Listed below are 7 crystals of space group P4/nmm that contain oxygen together with their electronic permittivity and elastic constant C11, as calculated with PBEsol using VASP 6.6.1.

| crystal | electronic relative permittivity | C11 (GPa) |
|---|---|---|
| Na2ScH4ClO4 | 2.57 | 41.33 |
| Na2InH4ClO4 | 2.61 | 43.14 |
| Na2GaH4ClO4 | 2.52 | 50.84 |
| LaClO | 4.47 | 145.06 |
| YClO | 4.43 | 170.26 |
| NbAsO5 | 4.48 | 249.46 |
| NbNO5 | 5.64 | 408.89 |

The highest electronic permittivity in the table belongs to NbNO5 (5.64), the lowest to Na2GaH4ClO4 (2.52). The table shows a tendency for the elastic constant C11 to be higher in crystals whose electronic permittivity is higher. The comparison of Na2ScH4ClO4 with Na2GaH4ClO4 departs from the trend: the electronic permittivity is 2.57 for Na2ScH4ClO4 and 2.52 for Na2GaH4ClO4, but the elastic constant C11 is 41.33 GPa and 50.84 GPa, so Na2ScH4ClO4 has the lower value. A mean electronic permittivity of 2.57 is found for the 3 crystals that contain sodium, compared with 4.75 for the rest.